## Calculated shear modulus and Poisson's ratio of crystals of space group Pmm2

For 17 crystals of space group Pmm2 we tabulate the shear modulus and Poisson's ratio. These are computed results, obtained with Stillinger-Weber using LAMMPS 22 Jul 2025. These results do not tell us which of the crystals can be made. Some of them exist only on paper.

| crystal | shear modulus (GPa) | Poisson's ratio |
|---|---|---|
| Zn3HgTe3S | 21.2 | 0.338 |
| Hg4Te3S | 15.1 | 0.356 |
| Zn2Cd2SeS3 | 33.1 | 0.296 |
| Hg4SeS3 | 22.7 | 0.341 |
| Zn3CdTeSe2S | 34.4 | 0.293 |
| Cd8Te7Se | 20.9 | 0.294 |
| Zn2Hg2SeS3 | 22.9 | 0.352 |
| Zn4Te3S | 27.9 | 0.331 |
| Zn3HgTe2Se2 | 25.2 | 0.326 |
| ZnCdHg2SeS3 | 23.7 | 0.334 |
| ZnHg3Te3S | 16.9 | 0.346 |
| Zn2Cd2TeSe2S | 31.5 | 0.287 |
| Zn4TeSeS2 | 29.9 | 0.345 |
| Zn2Hg2Te3S | 18.9 | 0.349 |
| CdHgSeS | 28.1 | 0.292 |
| Hg8Te6SeS | 14.9 | 0.351 |
| CdHgTeS | 21.2 | 0.315 |

Of the crystals listed, Hg4Te3S has the highest Poisson's ratio (0.356) and Zn2Cd2TeSe2S the lowest (0.287). The Poisson's ratio and the shear modulus tend to move in opposite directions: a higher Poisson's ratio mostly goes with a lower shear modulus. The trend does not hold for Zn4TeSeS2 and Cd8Te7Se. Although the Poisson's ratio of Zn4TeSeS2 is higher (0.345 against 0.294), its shear modulus of 29.9 GPa is higher than the 20.9 GPa of Cd8Te7Se. If we separate out the 7 crystals that contain cadmium, their mean Poisson's ratio comes to 0.302, compared with 0.343 for the rest.